The table below collects the formation energy, mean nearest-neighbour distance and density of 10 crystals of three elements, all of which were calculated at the PW91 level with GPAW.

| crystal | structure | formation energy (eV/atom) | mean nearest-neighbour distance (Å) | density (g/cm³) |
|---|---|---|---|---|
| SiCO4 | F-43m | -1.64 | 1.4119 | 2.11 |
| TaSiC2 | P6_3mc | 0.06 | 1.9713 | 7.75 |
| YAlO3 | R-3c | -3.35 | 1.9744 | 5.26 |
| CdAl2O4 | spinel | -2.47 | 1.9845 | 5.05 |
| GaInO3 | R3c | -1.69 | 2.0167 | 6.73 |
| Mg3ZnO4 | P-6m2 | -2.39 | 2.0278 | 3.68 |
| HfSnO4 | Cmmm | -2.59 | 2.0897 | 7.89 |
| Na4H3F | Pm-3m | -0.84 | 2.3882 | 1.74 |
| SrCdF4 | P4/mmm | -3.05 | 2.4207 | 5.07 |
| CuAgPt | P3m1 | -0.04 | 2.6821 | 13.37 |

Across the table, the formation energy and the density appear largely unrelated. At one end of the range of formation energies stands TaSiC2 with 0.06 eV/atom, at the other YAlO3 with -3.35 eV/atom.